Calculated substitution energy, distance to the site's neighbours, change in volume per atom and maximum gap near the Fermi level for point defects in crystals that contain germanium

Let's start with the table. It holds the substitution energy, distance to the site's neighbours, change in volume per atom and maximum gap near the Fermi level of 8 point defects in crystals that contain germanium, all computed with PBE in VASP.

```
crystal     crystal structure                      defect  substitution energy (eV)  mean distance to neighbours (Å)  change in volume (%)  max. gap near the Fermi level (eV)
Si2GeN4                    Cc  Ga-doped, cell of 28 atoms                     0.688                             1.91                  0.81                                3.29
TiGe2SnO6                 R3m  Nb-doped, cell of 40 atoms                     1.240                             2.03                  1.85                                1.33
TiGeO4                   Cmmm  Sc-doped, cell of 24 atoms                     1.176                             2.08                  2.32                                1.58
SiGeO4               P2_12_12  Bi-doped, cell of 24 atoms                     4.541                             2.16                  7.76                                1.44
Mg4GeSnO8                P3m1  Li-doped, cell of 28 atoms                     4.060                             2.38                  2.44                                2.45
Be2SiGeAs4                I-4  Ga-doped, cell of 40 atoms                     0.139                             2.46                  0.36                                0.57
CdCu2GeS4              Pmn2_1  Cl-doped, cell of 32 atoms                     0.520                             2.60                  1.83                                0.31
Ge2SnTe2Se               P3m1  Br-doped, cell of 24 atoms                     0.467                             3.15                  1.82                                0.53
```

Roughly speaking, the crystals with the larger maximum gap near the Fermi level are the ones with the smaller distance to the site's neighbours, though there are exceptions. One pair that breaks the pattern is Li-doped Mg4GeSnO8 and Nb-doped TiGe2SnO6. The maximum gap near the Fermi level of Li-doped Mg4GeSnO8 is 2.45 eV and that of Nb-doped TiGe2SnO6 is 1.33 eV, yet the distance to the site's neighbours of Li-doped Mg4GeSnO8, 2.38 Å, is larger than the 2.03 Å of Nb-doped TiGe2SnO6. Each defect is neutral, and its energy is given for atoms exchanged with the pure elements.